### Fermi velocity and density of states near the Fermi level computed for crystals of the CdI2 type

This table contains calculated values of Fermi velocity and density of states near the Fermi level for 9 crystals of the CdI2 type. The calculations used PBEsol and were carried out in Elk 10.4.9. Atomic positions and cell parameters were taken from a preceding PBE relaxation. The column for mean atomic mass is derived from the composition alone.

| crystal | mean Fermi velocity (×10⁵ m/s) | mean atomic mass (u) | DOS within 0.2 eV of the Fermi level (states/eV per atom) |
|---|---|---|---|
| PtTe2 | 5.40 | 150.09 | 0.422 |
| IrTe2 | 5.35 | 149.14 | 0.615 |
| RhTe2 | 6.01 | 119.37 | 0.565 |
| TiTe2 | 4.09 | 101.02 | 0.496 |
| Nb2C | 2.97 | 65.94 | 0.470 |
| BaSi2 | 5.51 | 64.50 | 0.335 |
| Al2Sn | 13.42 | 57.56 | 0.486 |
| Al2In | 13.61 | 56.26 | 0.429 |
| Al2Ga | 14.36 | 41.23 | 0.387 |

In general, where the Fermi velocity is higher, the mean atomic mass is lower. PtTe2 and Nb2C deviate from this tendency. PtTe2 has the higher Fermi velocity of the two (5.40 ×10⁵ m/s against 2.97 ×10⁵ m/s), yet its mean atomic mass is higher than that of Nb2C (150.09 u against 65.94 u). Fermi velocity ranges from 2.97 ×10⁵ m/s for Nb2C to 14.36 ×10⁵ m/s for Al2Ga.